Computed volume per atom and maximum zone-centre phonon frequency without LO shift of selected crystals of space group P3m1

For 16 crystals of space group P3m1, we calculated the volume per atom and maximum zone-centre phonon frequency without LO shift with SevenNet-0+D3(BJ), using SevenNet, and collect the results in the following table.

| crystal | volume per atom (Å³) | max. phonon at Γ, no LO shift (cm⁻¹) |
|---|---|---|
| Ga7InSe7S | 25.014 | 296.66 |
| MgZnCd2O4 | 14.237 | 565.65 |
| CdHg2S3 | 25.793 | 280.59 |
| LiPO2 | 11.798 | 1020.55 |
| In4Se3S | 28.924 | 262.74 |
| Ga3AlN4 | 11.224 | 717.52 |
| HfPtSnSe6 | 23.451 | 208.18 |
| Ga3InTe4 | 31.191 | 250.31 |
| CaZnCdTe3 | 34.992 | 217.79 |
| Hg4TeSe3 | 30.978 | 166.97 |
| Ga6In2Se5S3 | 24.839 | 301.15 |
| Mg2Cd2TeSe3 | 28.914 | 298.72 |
| AlGaSbAs | 25.662 | 310.89 |
| Ga4TeSe3 | 25.898 | 281.88 |
| Ga3InSe4 | 25.970 | 274.73 |
| GaBi5Te5Se4 | 30.088 | 167.13 |

Looking down the table, one sees that the volume per atom mostly runs opposite to the maximum zone-centre phonon frequency without LO shift: crystals with a higher maximum zone-centre phonon frequency without LO shift usually have a smaller volume per atom. A comparison of Mg2Cd2TeSe3 with HfPtSnSe6 runs against this tendency: Mg2Cd2TeSe3 has a higher maximum zone-centre phonon frequency without LO shift (298.72 cm⁻¹ against 208.18 cm⁻¹), and yet its volume per atom, 28.914 Å³, is larger than the 23.451 Å³ of HfPtSnSe6. At the two ends of the range in volume per atom are CaZnCdTe3, with 34.992 Å³, and Ga3AlN4, with 11.224 Å³. It should be kept in mind that such calculations cannot tell whether every one of these crystals can actually be made. Some are known only on paper.